## Calculated change in volume per atom and substitution energy of fluorine-doped crystals

Calculations with PBEsol, run in Quantum ESPRESSO, provide the change in volume per atom and substitution energy of the 14 fluorine-doped crystals listed below.

| crystal | crystal structure | defect | change in volume (%) | substitution energy (eV) |
|---|---|---|---|---|
| MgZn5O6 | P31m | F-doped, cell of 36 atoms | 1.8 | 0.196 |
| AlInO3 | P6_3/mmc | F-doped, cell of 30 atoms | 2.1 | 0.882 |
| Li4RhH4 | I4/m | F-doped, cell of 36 atoms | 2.6 | -3.656 |
| ScZnGaO4 | R3m | F-doped, cell of 28 atoms | 2.3 | 0.604 |
| La3YO6 | P3m1 | F-doped, cell of 30 atoms | 0.4 | 0.950 |
| RhO2 | P4_2/mnm | F-doped, cell of 24 atoms | 1.0 | -0.499 |
| BaCaTi2O6 | Amm2 | F-doped, cell of 30 atoms | -0.8 | -0.309 |
| MgZnCdO3 | P3m1 | F-doped, cell of 24 atoms | 2.1 | -0.058 |
| Li3ClO | Pm-3m | F-doped, cell of 40 atoms | 3.4 | 1.881 |
| YClO | P4/nmm | F-doped, cell of 24 atoms | -0.7 | 1.995 |
| CdO | rock salt | F-doped, cell of 32 atoms | 1.2 | -1.209 |
| ZnO | P4_2/mnm | F-doped, cell of 32 atoms | 1.9 | 0.034 |
| Mg5ZnO6 | C2/m | F-doped, cell of 24 atoms | 3.5 | 1.647 |
| Zr2Ti2CN3 | R-3m | F-doped, cell of 32 atoms | 1.0 | -0.174 |

The change in volume per atom is largest for F-doped Mg5ZnO6, with 3.5 %, and smallest for F-doped BaCaTi2O6, with -0.8 %. In these data the change in volume per atom shows no consistent dependence on the substitution energy. A mean change in volume per atom of 2.3 % is found for the 5 entries that contain zinc, against 1.1 % for the rest of the table.